Calculated surface energy and ionisation energy of films that contain selenium

The following table contains the calculated surface energy and ionisation energy for 8 films that contain selenium. All values were obtained with PBE in Quantum ESPRESSO 7.5.

\begin{tabular}{lrrrr}
\hline
crystal & crystal structure & film & surface energy (J/m²) & ionisation energy (eV) \\
\hline
TlBiSeS(100) & C2/m & 7.5 Å & 0.15 & 4.4 \\
CsRbAu2Se2(010) & Amm2 & 3.6 Å & 0.17 & 3.8 \\
SnPbSeS(11-20) & R3m & 6.4 Å & 0.35 & 4.4 \\
Hg2SeS(11-20) & P3m1 & 6.5 Å & 0.12 & 5.7 \\
Zn3Se2S(11-20) & P3m1 & 6.0 Å & 0.36 & 5.8 \\
Cd5Se2S3(11-20) & R3m & 4.3 Å & 0.24 & 5.9 \\
Al2SeS(100) & Pmn2\_1 & 9.4 Å & 0.57 & 5.2 \\
Zn2TeSe(11-20) & R3m & 8.4 Å & 0.22 & 5.4 \\
\hline
\end{tabular}

A comparison of the ionisation energy with the surface energy revealed no systematic connection for these crystals. Among these crystals, the surface energy reached its maximum of 0.57 J/m² for Al2SeS(100) and its minimum of 0.12 J/m² for Hg2SeS(11-20).